Computed substitution energy, distance to the site's neighbours and change in volume per atom, bismuth-doped crystals

Below are 16 bismuth-doped crystals with their substitution energy, distance to the site's neighbours and change in volume per atom, all calculated with MACE-MPA-0+D3(BJ) using MACE.

```
crystal       crystal structure                                                                 defect  substitution energy (eV)  mean distance to neighbours (Å)  change in volume (%)
SiGe5N8                      Pm                                             Bi-doped, cell of 28 atoms                       3.8                           2.1138                   4.9
Si3Sn2C5                    R3m                                             Bi-doped, cell of 30 atoms                       3.2                           2.3153                   4.5
Mo4SeS7                      Pm                                             Bi-doped, cell of 24 atoms                       6.0                           2.6374                   3.0
ZnTe                   wurtzite                                             Bi-doped, cell of 36 atoms                       1.6                           2.6702                   0.2
Ga4Te3Se                  P-3m1                                             Bi-doped, cell of 48 atoms                       1.1                           2.6796                   0.5
GaSe                        R3m     Bi-doped, +2% biaxial strain in the (0001) plane, cell of 28 atoms                       1.8                           2.6827                   0.5
ZrSnSe2S2                  P3m1                                             Bi-doped, cell of 24 atoms                       0.9                           2.7500                   0.0
Zn2CdHgSe2S2                 Pm                                             Bi-doped, cell of 32 atoms                       0.5                           2.7614                   0.5
Ga2Se3                   I4_1md                                             Bi-doped, cell of 40 atoms                       1.7                           2.7746                   1.0
HfPtSnSe6                  P3m1                                             Bi-doped, cell of 36 atoms                       0.8                           2.8436                  -0.8
W2Mo2SeS7                  P3m1                                             Bi-doped, cell of 48 atoms                       1.6                           2.8585                   0.7
GaInSe2                    P3m1                                             Bi-doped, cell of 32 atoms                       1.7                           2.8617                   0.6
InSe                   P6_3/mmc                                             Bi-doped, cell of 32 atoms                       1.7                           2.8698                   0.8
HfSeS                     P-3m1                                             Bi-doped, cell of 36 atoms                       4.2                           2.8711                   2.5
Sb2As2Te3Se3                R3m                                             Bi-doped, cell of 30 atoms                       1.1                           3.0108                  -0.7
PbI2                  CdI2 type  Bi-doped, −0.75% biaxial strain in the (0001) plane, cell of 27 atoms                       0.9                           3.1113                  -1.9
```

Of these, Bi-doped Mo4SeS7 has the highest substitution energy (6.0 eV) and Bi-doped Zn2CdHgSe2S2 the lowest substitution energy (0.5 eV). As a tendency, the change in volume per atom is larger where the substitution energy is higher. Compare Bi-doped Sb2As2Te3Se3 and Bi-doped Zn2CdHgSe2S2: Bi-doped Sb2As2Te3Se3 has the higher substitution energy (1.1 eV, 0.5 eV), but the smaller change in volume per atom (-0.7 %, 0.5 %). Likewise, Bi-doped GaSe has a higher substitution energy than Bi-doped W2Mo2SeS7, 1.8 eV compared with 1.6 eV, and still its change in volume per atom is smaller, 0.5 % compared with 0.7 %. Each defect is neutral, and its energy is taken for atoms exchanged with the pure elements.